The 14 crystals that contain copper in the table come with their density, Drude plasma energy, density of states near the Fermi level and Fermi velocity. These are PBEsol results from VASP.

```
crystal  structure  density (g/cm³)  Drude plasma energy (eV)  DOS within 0.2 eV of the Fermi level (states/eV per atom)  mean Fermi velocity (×10⁵ m/s)
TiAl2Cu        R3m             4.62                       4.0                                                       0.58                            3.15
Cu3Pd       I4/mmm            10.08                       7.0                                                       0.33                            7.84
CuRh          P3m1            10.92                       5.8                                                       1.04                            3.42
Hf2AlCu     P4/mmm            10.85                       4.2                                                       0.62                            3.88
Cu3Pt       I4/mmm            12.94                       6.4                                                       0.34                            7.24
Cu2AgRu       P3m1            10.45                       6.3                                                       0.81                            4.24
InCu2       P6/mmm             9.14                       7.5                                                       0.22                           11.10
NiCuRu        P3m1            10.38                       6.1                                                       1.14                            3.08
Ta2CuRu     I4/mmm            14.59                       5.7                                                       0.71                            4.74
Co3Cu        P-6m2             9.43                       5.7                                                       0.98                            2.77
AlNiCu2        R3m             7.43                       5.7                                                       0.44                            5.40
CoCu2Mo       P4mm             9.71                       4.9                                                       0.73                            3.15
Cu2AgPt       R-3m            12.99                       7.3                                                       0.33                            9.00
ZnCu          R-3m             8.62                       9.7                                                       0.27                           11.60
```

The Drude plasma energy ranges from 4.0 eV for TiAl2Cu to 9.7 eV for ZnCu. On the whole, the Fermi velocity is higher in crystals whose Drude plasma energy is higher. NiCuRu breaks the pattern when set beside Hf2AlCu. Its Drude plasma energy is higher (6.1 eV against 4.2 eV). Its Fermi velocity, however, is lower (3.08 ×10⁵ m/s against 3.88 ×10⁵ m/s).